# Work function, density of states near the Fermi level, surface energy and mean nearest-neighbour distance of films with (101) faces: calculated values

For 10 films with (101) faces, the work function, density of states near the Fermi level, surface energy and mean nearest-neighbour distance were calculated with r2SCAN, using the unnamed plane-wave code, and are listed below.

| crystal | crystal structure | film | work function (eV) | DOS within 0.2 eV of the Fermi level (states/eV per atom) | surface energy (J/m²) | mean nearest-neighbour distance (Å) |
|---|---|---|---|---|---|---|
| VO2(101) | P4_2/mnm | 4.8 Å | 5.363 | 0.22 | 1.0 | 1.7690 |
| WGe2(101) | I4/mmm | 15.3 Å | 4.937 | 0.38 | 1.5 | 2.6503 |
| In2Ag(101) | I4/mcm | 6.7 Å | 4.079 | 0.46 | 0.6 | 2.8399 |
| TlNi2S2(101) | I4/mmm | 3.6 Å | 4.634 | 0.61 | 0.4 | 2.3224 |
| Nb4Sn3(101) | I4/mmm | 10.6 Å | 3.670 | 0.70 | 1.8 | 2.8138 |
| VMo4Si2Ge(101) | I4/mcm | 6.5 Å | 4.294 | 0.70 | 2.2 | 2.5265 |
| Ta3WMo2(101) | P4/mmm | 9.1 Å | 3.814 | 0.80 | 3.4 | 2.6897 |
| V4W3(101) | I4/mmm | 9.1 Å | 3.984 | 0.98 | 3.4 | 2.5444 |
| Th2Al(101) | I4/mcm | 11.2 Å | 3.134 | 1.19 | 1.3 | 3.0618 |
| Sc2Sb(101) | P4/nmm | 3.7 Å | 2.304 | 1.74 | 1.5 | 2.8528 |

The work function ranges from 2.304 eV for Sc2Sb(101) to 5.363 eV for VO2(101). The work function and the density of states near the Fermi level tend to move in opposite directions: where the work function is larger, the density of states near the Fermi level is mostly lower. V4W3(101) and Nb4Sn3(101) depart from this tendency. The work function of V4W3(101) is larger (3.984 eV against 3.670 eV), but its density of states near the Fermi level is higher (0.98 states/eV per atom against 0.70 states/eV per atom).